### Volume per atom and formation energy of crystals that contain zirconium, calculated values

Using r2SCAN+rVV10 in VASP, we calculated the volume per atom and formation energy of 10 crystals that contain zirconium, which the table below summarizes.

```
crystal            volume per atom (Å³)  formation energy (eV/atom)
ZrSnSe4 (C2/m)                   26.223                       -0.95
ZrSnS4 (P2/m)                    23.096                       -1.16
ZrNCl (R-3m)                     17.263                       -2.22
ZrSnS4 (C2/m)                    23.155                       -1.16
Zr2TiSi2 (P4/mbm)                17.597                       -0.91
ZrS2 (CdI2 type)                 22.820                       -1.86
Ba2ZrTiO6 (P4mm)                 13.830                       -3.63
ZrHfO4 (I-4m2)                   14.027                       -3.86
Ce2ZrO6 (P-3m1)                  12.492                       -3.80
ZrWSe4 (P3m1)                    23.288                       -0.86
```

- Crystals with a higher formation energy tend to have a larger volume per atom as well.
- Zr2TiSi2 departs from this trend. Its formation energy is higher than that of ZrSnS4 (C2/m) (-0.91 eV/atom against -1.16 eV/atom), yet its volume per atom is smaller (17.597 Å³ against 23.155 Å³).
- ZrWSe4 has the highest formation energy in the table, and ZrHfO4 has the lowest formation energy.
- For the 3 crystals that contain oxygen, the mean formation energy is -3.76 eV/atom. The remaining crystals average -1.30 eV/atom.